**Table of distance to the site's neighbours and change in volume per atom for point defects in crystals that contain indium**

This table gives calculated distance to the site's neighbours and change in volume per atom for 10 point defects in crystals that contain indium. The calculations used PBE and were run in the unnamed plane-wave code.

| crystal | crystal structure | defect | mean distance to neighbours (Å) | change in volume (%) |
|---|---|---|---|---|
| InCuPI | I2_12_12_1 | 12.5% Pd | 2.29 | 0.278 |
| Y2ScInN4 | I-4m2 | Si-doped, cell of 32 atoms | 2.59 | 4.760 |
| Ga3InSb2As2 | P3m1 | Mg-doped, +1.6% biaxial strain in the (0001) plane, cell of 32 atoms | 2.70 | 0.472 |
| Ga4In3As2P5 | Cm | 16.7% Sn | 2.63 | 1.198 |
| In6SbAs5 | Pm | Si-doped, cell of 24 atoms | 2.61 | -0.449 |
| Al2In6AsN7 | Cm | Mg-doped, cell of 32 atoms | 2.12 | -1.358 |
| GaInSbP | R3m | Ge-doped, cell of 28 atoms | 2.73 | 0.478 |
| Sc4In3N7 | C2/m | 16.7% Pb | 2.44 | 2.178 |
| ScAlGa2In2N6 | Cm | O-doped, cell of 36 atoms | 2.17 | 0.684 |
| GaInSbAs | Pmm2 | Si-doped, cell of 32 atoms | 2.56 | 0.138 |

Of the crystals listed, Ge-doped GaInSbP has the largest distance to the site's neighbours, at 2.73 Å, and Mg-doped Al2In6AsN7 has the smallest, at 2.12 Å. The distance to the site's neighbours and the change in volume per atom of these crystals show no evident connection. Si-doped Y2ScInN4 and Si-doped In6SbAs5 have nearly the same distance to the site's neighbours (2.59 Å and 2.61 Å), but their change in volume per atom differs clearly: 4.760 % against -0.449 %. Taken as a group, the 4 crystals that contain antimony average 2.65 Å in distance to the site's neighbours. The others average 2.37 Å.